Gap between filled and empty levels, distance to the site's neighbours and substitution energy for a set of point defects in crystals that contain cadmium

Calculations with r2SCAN in the unnamed code gave the gap between filled and empty levels, distance to the site's neighbours and substitution energy of the 10 point defects in crystals that contain cadmium in this table.

```
crystal	crystal structure	defect	gap between filled and empty levels (eV)	mean distance to neighbours (Å)	substitution energy (eV)
Mg3Zn2CdO6	P31m	Cu-doped, cell of 36 atoms	0.00	1.97	2.7
Ga4CdO7	C2/c	Hg-doped, cell of 24 atoms	0.48	2.19	6.3
Mg2ZnCdO4	P4/mmm	P-doped, cell of 32 atoms	0.00	2.39	7.1
BeCdGe2As4	I-4	Al-doped, cell of 40 atoms	0.00	2.47	-0.2
Zn2CdS3	I-4m2	As-doped, cell of 30 atoms	0.53	2.51	2.5
CdS	wurtzite	Sn-doped, cell of 48 atoms	0.84	2.76	1.6
CdHg4Te5	I-4m2	Ag-doped, cell of 30 atoms	0.00	2.77	0.6
Cd3SeS2	P3m1	Cl-doped, cell of 24 atoms	0.00	2.78	0.6
CdHg2Se2S	Cmc2_1	Te-doped, cell of 36 atoms	0.04	2.79	0.5
CdTe	P3_121	Hg-doped, cell of 24 atoms	0.41	2.88	0.7
```

Here the substitution energy does not follow the gap between filled and empty levels in any clear pattern.

Defect energies here are for neutral defects, with atoms exchanged with the pure elements.